For 14 point defects in crystals that contain titanium, the substitution energy and distance to the site's neighbours listed here come from calculations with PBEsol, carried out in the unnamed plane-wave code.

| crystal | crystal structure | defect | substitution energy (eV) | mean distance to neighbours (Å) |
|---|---|---|---|---|
| HfTiSe4 | – | La-doped, sheet, cell of 36 atoms | 0.5 | 2.911 |
| Ti6Ni16Ge7 | Fm-3m | Mo-doped, cell of 29 atoms | 1.6 | 2.901 |
| Ti2Rh | I4/mmm | Mn-doped, cell of 27 atoms | 1.1 | 2.852 |
| TiAl2 | Cmmm | Nb-doped, cell of 36 atoms | 0.2 | 2.826 |
| Ti6Ga2C | P4/mmm | W-doped, cell of 36 atoms | 0.5 | 2.806 |
| Ti2SiGe | Pmmm | Ga-doped, cell of 32 atoms | 0.2 | 2.784 |
| TiS2 | I4_1/amd | In-doped, cell of 24 atoms | 3.7 | 2.595 |
| TiS | WC type | P-doped, cell of 54 atoms | 1.0 | 2.452 |
| TiCo2 | cubic Laves | Pd-doped, cell of 24 atoms | 0.5 | 2.418 |
| TiMoN | Imma | S-doped, cell of 30 atoms | 2.2 | 2.284 |
| Ti2InN | P6_3/mmc | Zr-doped, cell of 32 atoms | 0.3 | 2.200 |
| HfTi2WO8 | Cmm2 | In-doped, cell of 24 atoms | 3.7 | 2.160 |
| HfTi3O8 | Cm | N-doped, cell of 36 atoms | 5.5 | 2.011 |
| TiNiO3 | R-3 | Cr-doped, cell of 40 atoms | -2.3 | 1.983 |

In this set of crystals, the distance to the site's neighbours does not appear to depend in any clear way on the substitution energy. Cr-doped TiNiO3 has the smallest distance to the site's neighbours in the table (1.983 Å), and La-doped HfTiSe4 the largest (2.911 Å).

Each defect is neutral, and its energy is given for atoms traded with the pure elements.